We calculated the ionisation energy, minimum direct gap and electron affinity of 9 films with (001) faces using HSE06@PBE as implemented in GPAW. The table below collects the values. The calculations started from structures that had already been relaxed with PBE.

```
crystal,crystal structure,film,ionisation energy (eV),minimum direct gap (eV),electron affinity (eV)
NaF(001),rock salt,4.7 Å,8.60,7.5,1.062
MgH2(001),rutile,6.0 Å,6.38,5.1,1.757
NbInO4(001),P2/c,10.4 Å,8.00,4.3,3.694
Ba2HfO4(001),I4/mmm,6.8 Å,4.83,4.0,0.940
BaS(001),rock salt,19.3 Å,4.91,3.0,1.917
Na3AsS4(001),P-42_1c,10.8 Å,6.72,2.9,3.802
KNa2AuO2(001),Pnnm,7.9 Å,4.14,2.5,1.593
YN(001),rock salt,12.3 Å,3.95,1.3,2.603
PbTe(001),rock salt,9.8 Å,4.82,1.2,3.589
```

Broadly, the crystals with the larger minimum direct gaps were also those with the higher ionisation energies. One exception was Ba2HfO4(001) compared with Na3AsS4(001). Its minimum direct gap was larger, at 4.0 eV versus 2.9 eV, but its ionisation energy, at 4.83 eV, was lower than the 6.72 eV of Na3AsS4(001). No crystal in the table exceeded the minimum direct gap of NaF(001), which came to 7.5 eV, and none fell below the 1.2 eV of PbTe(001).